The following data cover 8 crystals that contain chlorine. Their elastic constant C33 and elastic constant C13 were calculated with AM05, using SIESTA.

```
crystal              C33 (GPa)  C13 (GPa)
MgZr2N3Cl (P4/mmm)       351.3         51
PbClF (P4/nmm)            71.8         45
CaClF (P4/nmm)            69.5         43
SnClF (P4/nmm)            61.7         41
BaClF (P4/nmm)            66.1         37
MgZr2As3Cl (P4/mmm)      201.3         26
NaCaLaCl6 (P312)          33.9         24
LiBiCl6 (R-3)             33.9         15
```

The highest elastic constant C13 in the table belongs to MgZr2N3Cl, at 51 GPa, and the lowest to LiBiCl6, at 15 GPa. Crystals with a higher elastic constant C33 tend to have a higher elastic constant C13 as well. One departure from the tendency involves MgZr2As3Cl and CaClF. Although MgZr2As3Cl has the higher elastic constant C33 of the two, at 201.3 GPa against 69.5 GPa, its elastic constant C13 of 26 GPa is lower than the 43 GPa of CaClF. Averaged over the 4 crystals that contain fluorine, the elastic constant C13 is 42 GPa. For the others the mean is 29 GPa.